### Crystals of three elements: elastic constant C11, Poisson's ratio and elastic constant C12

The table below lists the elastic constant C11, Poisson's ratio and elastic constant C12 of 9 crystals of three elements, all calculated with SevenNet-0 in SevenNet.

```
crystal,structure,C11 (GPa),Poisson's ratio,C12 (GPa)
Ge5SnPb4,I-4m2,53.8,0.400,34.94
Pb2TeSe,R-3m,66.5,0.287,23.62
GaInAs2,P-4m2,78.2,0.308,26.64
MnAl3Ni4,Im-3m,154.0,0.393,138.31
SrPbO3,cubic perovskite,219.6,0.258,44.07
Al2CuIr,P4/mmm,242.1,0.446,147.17
AlIn4N5,I4/mmm,308.2,0.308,107.75
ScAl2N3,I-4m2,315.6,0.334,79.38
WMo2N,P6_3/mmc,358.2,0.413,269.60
```

Crystals with a higher elastic constant C11 tend to have a higher elastic constant C12 as well, though this is not a strict rule. An example that breaks the trend is ScAl2N3, which has a higher elastic constant C11 than MnAl3Ni4 (315.6 GPa and 154.0 GPa) but an elastic constant C12 that is lower (79.38 GPa and 138.31 GPa). If we split the table into the 3 crystals that contain lead and the rest, the mean elastic constant C12 comes out at 34.21 GPa and 128.14 GPa respectively. Among these crystals, Pb2TeSe has the lowest elastic constant C12, 23.62 GPa, while WMo2N has the highest elastic constant C12, 269.60 GPa.